Values of minimum direct gaps were calculated for 9 crystals with the antifluorite structure using G0W0@PBE in ABINIT and are tabulated here. The crystal structures were relaxed with PBE before these calculations. The column for mean atomic mass is derived from the formula of each crystal and involves no calculation.

```
crystal,minimum direct gap (eV),mean atomic mass (u)
Cs2S,3.8,99
K2Te,3.7,69
Rb2S,3.8,68
Na2Te,3.4,58
K2Se,3.8,52
Li2Te,4.5,47
Li2Se,4.9,31
Li2S,6.0,15
Li2O,7.6,10
```

Ranked by mean atomic mass, the crystals largely fall in the reverse order in minimum direct gap, but the match is not exact. Compare Cs2S and Na2Te: the mean atomic mass is 99 u for Cs2S and 58 u for Na2Te, so Cs2S has the higher mean atomic mass. Its minimum direct gap is nevertheless larger, at 3.8 eV against 3.4 eV.

Li2O shows the largest minimum direct gap in the table (7.6 eV). The smallest minimum direct gap belongs to Na2Te (3.4 eV). A mean minimum direct gap of 5.8 eV is found for the 4 crystals that contain lithium. The other crystals average 3.7 eV. The minimum direct gap decreases monotonically along the group series Li2O 7.6 eV, Li2S 6.0 eV, Li2Se 4.9 eV, Li2Te 4.5 eV.